The table below lists the density and mean nearest-neighbour distance of 9 crystals of space group Cm that contain sulfur, calculated with r2SCAN+D3(BJ)-ATM in the unnamed code. Unlike the other columns, the mean atomic mass is taken from the formula rather than calculated. Whether every crystal listed here can actually be made is not something these calculations establish. Some of them exist only on paper.

| crystal | mean atomic mass (u) | density (g/cm³) | mean nearest-neighbour distance (Å) |
|---|---|---|---|
| Zn3Ga3SbAs2S3 | 64 | 4.86 | 2.3834 |
| Ga2SeS | 63 | 4.47 | 2.3625 |
| TaWS4 | 82 | 7.27 | 2.4211 |
| Zn3SeS2 | 57 | 4.61 | 2.3410 |
| Ga4Se3S | 68 | 4.74 | 2.4074 |
| Ga4Te3S | 87 | 5.06 | 2.4921 |
| Ga4Te2SeS | 81 | 4.96 | 2.4576 |
| Ga4TeSe2S | 75 | 4.86 | 2.4383 |
| Zn3Ga3Sb2AsS3 | 68 | 4.92 | 2.4044 |

At the top of the mean nearest-neighbour distance range sits Ga4Te3S with 2.4921 Å. At the bottom is Zn3SeS2 with 2.3410 Å. Where mean nearest-neighbour distance is larger, mean atomic mass is usually higher too. One exception: Ga4Te2SeS has the larger mean nearest-neighbour distance (2.4576 Å against 2.4211 Å for TaWS4), yet its mean atomic mass (81 u) is lower than that of TaWS4 (82 u).